## Computed volume per atom, density and effective hole mass for a set of crystals of four elements

For 10 crystals of four elements, we report the volume per atom, density and effective hole mass as obtained from calculations with PBE+D3(BJ), run in CP2K.

```
crystal,structure,volume per atom (Å³),density (g/cm³),hole mass (mₑ)
AuBiH4O4,P2/m,11.7,6.715,0.6
Bi4S4I3Cl,Pm,29.1,6.569,0.5
MgZn2Cd2Te5,R3m,32.0,5.287,0.2
LiBiH4O4,P2/m,10.0,4.699,1.1
AlBSbAs,R3m,20.9,4.650,0.2
Al3In5As4P4,Cm,24.9,4.493,0.1
Cs2Pb2Br3Cl3,Fmmm,39.0,4.366,0.2
Mg2GeSnO4,Pm,15.2,4.161,1.0
AlB5Sb3N3,C2,18.5,3.654,0.3
KNa2SbCl6,P4/m,30.8,2.261,0.5
```

Of all entries, Cs2Pb2Br3Cl3 has the largest volume per atom, at 39.0 Å³, while LiBiH4O4 has the smallest volume per atom, at 10.0 Å³. As a rule, though not without exceptions, the crystals whose volume per atom is larger are those whose effective hole mass is smaller.

An example that runs the other way is KNa2SbCl6, whose volume per atom of 30.8 Å³ is larger than the 20.9 Å³ of AlBSbAs, while its effective hole mass, 0.5 mₑ, is larger than the 0.2 mₑ found for AlBSbAs. Averaged over the 3 crystals that contain oxygen, the volume per atom is 12.3 Å³. For the remaining crystals the mean is 27.9 Å³. Not every crystal here is known to be makeable, since calculations of this kind do not settle that question, and some exist only on paper.